# Results for point defects in crystals that contain arsenic: outward shift of the neighbours, maximum shift of a host atom and maximum gap near the Fermi level

For 16 point defects in crystals that contain arsenic we calculated the outward shift of the neighbours, maximum shift of a host atom and maximum gap near the Fermi level with r2SCAN in GPAW, and the results are in the table below.

| crystal | crystal structure | defect | mean outward shift of neighbours (Å) | max. shift of a host atom (Å) | max. gap near the Fermi level (eV) |
|---|---|---|---|---|---|
| Al3SbAs2 | P3m1 | Al vacancy (next to 4 As), cell of 23 atoms | -0.08 | 0.11 | 1.25 |
| Al2GaSbAs2 | P3m1 | Ga-on-Al antisite (next to 1 As and 3 Sb), cell of 24 atoms | -0.01 | 0.02 | 0.39 |
| GeAsSe | – | Ge vacancy (site 1 of 2), sheet, cell of 23 atoms | -0.55 | 0.92 | 0.87 |
| GaInAs2 | R3m | As vacancy (next to 1 Ga and 3 In), cell of 27 atoms | -0.25 | 0.51 | 0.81 |
| GaAs | zinc blende | As vacancy, cell of 31 atoms | -0.21 | 0.21 | 0.77 |
| Al2GaAs3 | P3m1 | Al vacancy (site 2 of 2), cell of 23 atoms | -0.09 | 0.12 | 1.18 |
| Al2SbAs | R3m | Al vacancy (next to 3 As and 1 Sb), cell of 27 atoms | -0.11 | 0.37 | 1.28 |
| AlGa4As5 | Cm | As-on-Ga antisite (site 4 of 4), cell of 30 atoms | 0.14 | 0.18 | 0.63 |
| Al6As5P | Pm | Al vacancy (site 2 of 6), cell of 23 atoms | 0.02 | 0.24 | 1.36 |
| Sr3AsBr3 | Pm-3m | Br-on-As antisite, cell of 28 atoms | 0.16 | 0.16 | 2.15 |
| Al8As5P3 | Pm | Al-on-As antisite (site 3 of 5), cell of 32 atoms | 0.10 | 0.13 | 0.26 |
| AlAs | wurtzite | Al-on-As antisite, cell of 36 atoms | 0.10 | 0.12 | 0.98 |
| LiMgAs | half-Heusler | Mg-on-Li antisite, cell of 24 atoms | -0.01 | 0.06 | 1.74 |
| SrAgAs | P6_3/mmc | Ag vacancy, cell of 23 atoms | -0.03 | 0.09 | 0.23 |
| Al3GaSbAs3 | R3m | As-on-Al antisite, cell of 32 atoms | 0.12 | 0.19 | 0.37 |
| RuAs2 | Pnnm | As vacancy, cell of 23 atoms | 0.17 | 0.30 | 0.23 |

Sorting by outward shift of the neighbours does not bring the maximum shift of a host atom into any recognisable order. In terms of outward shift of the neighbours, the Ge vacancy in GeAsSe sits at the low end with -0.55 Å and the As vacancy in RuAs2 at the high end with 0.17 Å.